**How crystals of three elements compare in longitudinal speed of sound, Debye temperature and density**

For 18 crystals of three elements, we calculated the longitudinal speed of sound, Debye temperature and density. The calculations used PET-OMAD-S and were carried out in UPET.

| crystal | structure | longitudinal speed of sound (km/s) | elastic Debye temperature (K) | density (g/cm³) |
|---|---|---|---|---|
| V2Si3Ge | Amm2 | 7.70 | 654.3 | 5.5 |
| LiScAl6 | Fm-3m | 7.29 | 573.9 | 2.7 |
| Li2ZrF6 | P-31m | 5.40 | 467.7 | 3.7 |
| Hf4CN2 | Cmme | 5.30 | 424.4 | 13.5 |
| TiPdSi2 | Pmc2_1 | 5.85 | 379.2 | 6.0 |
| Mg8Ge3Pb | Pm-3m | 4.84 | 339.1 | 3.8 |
| Sc3Ni2Pt | P-3m1 | 4.85 | 325.5 | 7.7 |
| In2AsP | Ima2 | 4.31 | 258.4 | 5.2 |
| Ag2PdSn | Pmmn | 3.85 | 224.3 | 10.7 |
| Zn3Cu5Au4 | P321 | 3.86 | 218.1 | 12.9 |
| AlPSe4 | I-4 | 2.95 | 193.8 | 4.1 |
| KLi3I4 | Pm-3m | 2.89 | 171.2 | 3.8 |
| Cd3HgSe4 | P-43m | 3.37 | 169.7 | 6.3 |
| Na3SbSe4 | I-43m | 2.70 | 147.5 | 4.1 |
| Cs5KS6 | Amm2 | 2.70 | 141.8 | 3.4 |
| LaMg2Ag | Heusler | 3.17 | 136.6 | 5.2 |
| TlAgTe | Pnma | 2.49 | 118.3 | 9.0 |
| Li2HgI4 | P-42m | 1.88 | 97.8 | 4.9 |

At the top of the Debye temperature scale sits V2Si3Ge, with 654.3 K. At the bottom sits Li2HgI4, with 97.8 K. Crystals with a higher Debye temperature tend to have a higher longitudinal speed of sound as well. AlPSe4 and Cd3HgSe4 break the pattern. The Debye temperature of AlPSe4, 193.8 K, is higher than the 169.7 K of Cd3HgSe4. Even so, its longitudinal speed of sound is lower: 2.95 km/s against 3.37 km/s. Crystals that contain silver number 3 here. They have a mean Debye temperature of 159.7 K, while the others have one of 304.2 K.